In the following table I have gathered the maximum shift of a host atom and defect formation energy of 8 point defects in crystals that contain aluminium, which were obtained from LDA calculations carried out in VASP 6.6.1.

| crystal | crystal structure | defect | max. shift of a host atom (Å) | defect formation energy (eV) |
|---|---|---|---|---|
| Al3Rh2Ir | Cmmm | C interstitial, cell of 25 atoms | 0.4 | 4.669 |
| Al7GaN8 | Cm | N vacancy (site 8 of 8), cell of 31 atoms | 0.1 | 6.267 |
| VAlPb2O6 | Amm2 | Pb-on-Al antisite, cell of 40 atoms | 0.2 | 7.613 |
| YAl2In2N5 | R3m | N vacancy (next to 6 In), cell of 39 atoms | 0.0 | 1.977 |
| Mg17Al6Tl6 | C2 | Mg vacancy (site 2 of 9), cell of 28 atoms | 0.5 | 0.355 |
| AlCo2Pb2 | P-3m1 | Co vacancy, cell of 29 atoms | 0.1 | -0.045 |
| Ta2NbAl9 | C2/m | N interstitial, cell of 37 atoms | 0.1 | -0.001 |
| Al5SbAs3P | R3m | Sb-on-P antisite, cell of 40 atoms | 0.2 | 0.995 |

At 0.5 Å, the maximum shift of a host atom of the Mg vacancy in Mg17Al6Tl6 is the largest in the table, whereas the N vacancy in YAl2In2N5 has the smallest maximum shift of a host atom, with 0.0 Å. In this table, the maximum shift of a host atom and the defect formation energy do not seem to be related in any clear way.